Lattice parameter b and mean nearest-neighbour distance in a set of crystals of space group Fmm2 that contain arsenic

For 6 crystals of space group Fmm2 that contain arsenic, the lattice parameter b and mean nearest-neighbour distance were calculated with MACE-MPA-0 using MACE, and the results are collected in the table below.

\begin{tabular}{lrr}
\hline
crystal & b (Å) & mean nearest-neighbour distance (Å) \\
\hline
AlGaIn2Sb2As2 & 8.743 & 2.61 \\
Al2In2As3P & 8.341 & 2.48 \\
Al2In2AsP3 & 8.186 & 2.45 \\
AlGaIn2As2P2 & 8.282 & 2.47 \\
Al3GaSb2As2 & 8.404 & 2.54 \\
Al8SbAs4PN2 & 7.585 & 2.28 \\
\hline
\end{tabular}

Ranked by lattice parameter b, the crystals fall in exactly the same order as when ranked by mean nearest-neighbour distance, with no exceptions. The 3 crystals that contain gallium have a mean lattice parameter b of 8.476 Å, against 8.037 Å for the rest. The largest lattice parameter b in the table belongs to AlGaIn2Sb2As2 (8.743 Å). The smallest lattice parameter b belongs to Al8SbAs4PN2 (7.585 Å).